Listed below are 11 crystals that contain iodine. For each, the elastic constant C11, minimum optical phonon frequency and longitudinal speed of sound were calculated with PBEsol, using VASP 6.6.1.

| crystal | structure | C11 (GPa) | min. optical phonon at Γ (cm⁻¹) | longitudinal speed of sound (km/s) |
|---|---|---|---|---|
| In3IBr2 | P-6m2 | 18.9 | 37.2 | 2.24 |
| LiAuI2 | R3m | 41.9 | 17.8 | 2.35 |
| CsNaI2O8 | R-3m | 26.9 | 41.1 | 2.37 |
| LaI3 | P6_3/m | 35.1 | 53.7 | 2.73 |
| KGeI3 | cubic perovskite | 49.3 | -26.8 | 2.97 |
| Fe2AsI | P-6m2 | 96.7 | 90.0 | 3.22 |
| Ca2SbI | R-3m | 53.9 | 52.1 | 3.46 |
| K3IO | Pm-3m | 44.1 | 67.5 | 3.69 |
| SrIF | P6_3/mmc | 85.9 | 54.1 | 3.76 |
| Ca3AsI3 | Pm-3m | 79.2 | 23.0 | 3.83 |
| Sc3C2I | P-3m1 | 235.9 | 72.3 | 6.40 |

In most cases, the crystal with the higher longitudinal speed of sound also has the higher elastic constant C11. Some pairs break this pattern. K3IO and Fe2AsI go against this tendency. K3IO has the higher longitudinal speed of sound of the two (3.69 km/s against 3.22 km/s). Yet its elastic constant C11 is lower (44.1 GPa against 96.7 GPa). Among these crystals, the elastic constant C11 is highest for Sc3C2I (235.9 GPa). It is lowest for In3IBr2 (18.9 GPa). In this table, a negative phonon frequency stands for an imaginary one. Such a mode indicates that the structure is unstable as given.